**Results for crystals of two elements: band gaps**

Listed in the table are the band gaps of 8 crystals of two elements, computed with LDA using the GPAW with local orbitals code. The structures themselves come from an earlier relaxation with PBE, not from the method used for the properties. Unlike the other columns, the mean atomic mass needs no calculation of this kind, since it is fixed by the formula.

| crystal | mean atomic mass (u) | band gap (eV) |
|---|---|---|
| AgSn3 (P-6m2) | 116 | 0.00 |
| SiO2 (P4_32_12) | 20 | 5.86 |
| SiO2 (Pna2_1) | 20 | 6.09 |
| Nb2O5 (Cmmm) | 38 | 1.24 |
| MgTe (wurtzite) | 76 | 2.03 |
| GeO2 (P3_121) | 35 | 3.06 |
| HfO2 (P4_2/nmc) | 70 | 4.41 |
| MnZn (CsCl type) | 60 | 0.00 |

Taking the mean band gap of the 5 crystals that contain oxygen gives 4.13 eV, and the same mean for all the others gives 0.68 eV. Crystals with a higher mean atomic mass tend to have a smaller band gap, although the trend is not strict. MgTe and MnZn are an example that does not fit. Although the mean atomic mass of MgTe is higher (76 u, versus 60 u for MnZn), its band gap is larger (2.03 eV, versus 0.00 eV). Band gaps calculated with LDA are usually smaller than measured ones.